## Computed elastic constant C11 and shear modulus for a set of crystals of space group R3m

Listed below are 13 crystals of space group R3m together with their elastic constant C11 and shear modulus, as calculated with PET-MAD-S 1.6 in UPET 0.3.1.

```
crystal     C11 (GPa)  shear modulus (GPa)
TiTa3C3           448                136.2
Ti2MoSi2C5        328                 93.5
LuCuPF            216                 54.3
BeSnAs2           122                 40.0
ZnGeAsP           135                 39.8
Al8Sb3AsP4        115                 35.5
Zn5Cd2S7          104                 26.0
MgSnCS             96                 25.1
In5Sb2As2P         86                 23.4
ZnPbS2             83                 19.2
Cd5Te2SeS2         70                 15.7
CaAg4SbP          115                 13.9
CuAgBr2            45                  3.9
```

The elastic constant C11 spans a range from 45 GPa for CuAgBr2 to 448 GPa for TiTa3C3. Crystals with a higher shear modulus mostly show a higher elastic constant C11 too, even if a few do not follow this pattern. Compare In5Sb2As2P with CaAg4SbP. Although In5Sb2As2P has the higher shear modulus (23.4 GPa versus 13.9 GPa), its elastic constant C11 of 86 GPa is lower than that of CaAg4SbP, which is 115 GPa. For the 3 crystals that contain carbon, the elastic constant C11 averages 291 GPa. The other crystals in the table average 109 GPa.